Calculations with MS2, run in VASP, supplied the band gap and lattice parameter a of the 12 crystals with the rock-salt structure collected in the table below.

| crystal | band gap (eV) | a (Å) |
|---|---|---|
| InAs | 0.0 | 5.65 |
| LaTe | 0.0 | 6.43 |
| TaP | 0.0 | 5.03 |
| GeSe | 0.0 | 5.58 |
| PbTe | 0.7 | 6.45 |
| BaTe | 1.9 | 7.03 |
| BaSe | 2.3 | 6.62 |
| CaSe | 2.5 | 5.95 |
| SrSe | 2.6 | 6.27 |
| RbI | 4.5 | 7.42 |
| RbBr | 4.9 | 6.94 |
| RbCl | 5.6 | 6.63 |

In most cases, the crystals with the larger lattice parameter a are also the ones with the larger band gap. The trend does not always hold. PbTe has a larger lattice parameter a than CaSe (6.45 Å against 5.95 Å), yet its band gap is smaller: 0.7 eV compared with 2.5 eV. The 3 crystals in the table that contain rubidium have a mean band gap of 5.0 eV, compared with 1.1 eV for the rest.